# Values of maximum shift of a host atom and density of states near the Fermi level obtained for point defects in crystals that contain bismuth

For 15 point defects in crystals that contain bismuth, the maximum shift of a host atom and density of states near the Fermi level were calculated with r2SCAN using the unnamed code, and the results are given in the following table.

```
crystal,crystal structure,defect,max. shift of a host atom (Å),DOS within 0.4 eV of the Fermi level (states/eV per atom)
Y2BiO2,I4/mmm,"Y vacancy, cell of 24 atoms",0.336,0.23
Li4CuAgBi2,R3m,"Cu vacancy, cell of 31 atoms",0.475,0.09
IrBiO4,C2/c,"Bi-on-Ir antisite, cell of 36 atoms",0.229,0.49
InBiSbAs,R3m,"As-on-In antisite, cell of 28 atoms",0.203,0.50
GaBi,zinc blende,"Cu interstitial, cell of 33 atoms",0.124,0.12
Nb6BiSb,Pm-3,"Bi vacancy, cell of 31 atoms",0.060,0.79
HfPdBi,I4mm,"Bi-on-Hf antisite, cell of 27 atoms",0.291,0.52
Mg2BiO4,spinel,"C interstitial, cell of 29 atoms",1.726,0.00
La4Cu3Bi8,P-4m2,"Cu vacancy (site 1 of 3), cell of 29 atoms",0.081,0.40
Ba3FeBi2O9,P-3m1,"O vacancy (next to 2 Bi), cell of 29 atoms",0.371,0.11
NiBi,NiAs type,"H interstitial, cell of 33 atoms",0.176,0.59
CuBi,NiAs type,"Cu-on-Bi antisite, cell of 32 atoms",0.135,0.38
La3Pt3Bi4,I-43d,"Pt vacancy, cell of 39 atoms",0.079,0.75
RuBi6O12,R-3,"Bi vacancy, cell of 37 atoms",0.614,0.21
AlGaBi2,P3m1,"Bi-on-Ga antisite, cell of 36 atoms",0.308,0.10
```

On the whole, where the maximum shift of a host atom was larger, the density of states near the Fermi level was lower. This tendency did not hold for the Bi-on-Hf antisite in HfPdBi and the Cu interstitial in GaBi. Although the Bi-on-Hf antisite in HfPdBi had the larger maximum shift of a host atom (0.291 Å against 0.124 Å), its density of states near the Fermi level of 0.52 states/eV per atom was higher than the 0.12 states/eV per atom of the Cu interstitial in GaBi. The highest density of states near the Fermi level in the table was that of the Bi vacancy in Nb6BiSb (0.79 states/eV per atom), and the lowest was that of the C interstitial in Mg2BiO4 (0.00 states/eV per atom).